The density, volume per atom and formation energy shown for these 12 crystals of space group P-6m2 come from PBE calculations run in SIESTA 5.4.2. Mean atomic masses come from the chemical formulas, not from the calculations. Some of these crystals exist only on paper, and calculations of this kind do not show which of them can be made.

```
crystal      density (g/cm³)  volume per atom (Å³)  mean atomic mass (u)  formation energy (eV/atom)
LiMg7                   1.65                 22.28                  22.1                      -0.019
Na6TeC                  2.22                 26.00                  34.7                       0.153
Al7Cu                   3.31                 15.81                  31.6                       0.004
Al7Ni                   3.31                 15.50                  30.9                      -0.090
Na2MnZnO4               3.70                 12.94                  28.8                      -1.377
Y2MgSe4                 3.79                 32.43                  74.0                      -1.532
Ti2Pb2P3Cl3             5.43                 21.69                  70.9                      -0.658
Zr2Pb2P3Cl3             5.65                 23.41                  79.6                      -0.707
Hf2Pb2P3Cl3             6.87                 23.48                  97.1                      -0.647
Hg2AsF                  8.48                 24.23                 123.8                      -0.636
CdNi2Pb                 9.91                 18.31                 109.2                       0.101
NiIr5                  20.08                 14.06                 170.0                       0.074
```

Where the density is higher, the mean atomic mass is usually higher as well. One exception is Na2MnZnO4. It has a higher density than Na6TeC, 3.70 g/cm³ against 2.22 g/cm³, but a lower mean atomic mass, 28.8 u against 34.7 u. Because density is the mean atomic mass divided by the volume per atom, the larger volume per atom of Na6TeC decides the comparison. It is 26.00 Å³, against 12.94 Å³ for Na2MnZnO4, so Na6TeC is the less dense of the two in spite of its heavier atoms. NiIr5 has the highest density in the table (20.08 g/cm³). The lowest belongs to LiMg7 (1.65 g/cm³).